Using GPAW with PW91, the ionisation energy and electron affinity were calculated for 12 films with (010) faces, and the table below gives the values. Structural relaxation had already been done with PBEsol, and the calculations use those structures.

| crystal | crystal structure | film | ionisation energy (eV) | electron affinity (eV) |
|---|---|---|---|---|
| Nb2AsP(010) | Imm2 | 3.4 Å | 4.894 | 4.84 |
| Nb2O5(010) | Pmmn | 6.4 Å | 5.845 | 4.21 |
| SnSiO4(010) | Cmmm | 16.1 Å | 7.046 | 5.68 |
| GaAlP2(010) | Pmc2_1 | 13.3 Å | 5.484 | 3.84 |
| In3As2P(010) | Imm2 | 12.8 Å | 4.851 | 4.04 |
| Al3GaSb3P(010) | Cm | 10.6 Å | 4.782 | 4.21 |
| AlGa2In2As5(010) | Cm | 8.2 Å | 4.973 | 3.78 |
| SnPb2TeSe2(010) | Immm | 13.1 Å | 3.906 | 3.47 |
| Si3Ge2Sn(010) | Imm2 | 6.0 Å, H-capped | 4.585 | 3.50 |
| Si7C(010) | Cm | 3.6 Å | 5.034 | 4.31 |
| OsSe2(010) | Pnnm | 6.0 Å | 5.036 | 4.94 |
| Si5Sn(010) | Imm2 | 11.9 Å, H-capped | 4.360 | 3.75 |

Where the ionisation energy is higher, the electron affinity is mostly larger too. Compared with Nb2AsP(010), GaAlP2(010) has the higher ionisation energy (5.484 eV against 4.894 eV). Even so, its electron affinity is smaller: 3.84 eV against 4.84 eV.

Another counterexample is provided by AlGa2In2As5(010) and Al3GaSb3P(010). With 4.973 eV, AlGa2In2As5(010) has a higher ionisation energy than Al3GaSb3P(010), which has 4.782 eV, but the electron affinity of AlGa2In2As5(010), 3.78 eV, is smaller than that of Al3GaSb3P(010), 4.21 eV. The electron affinity spans from 3.47 eV for SnPb2TeSe2(010) up to 5.68 eV for SnSiO4(010).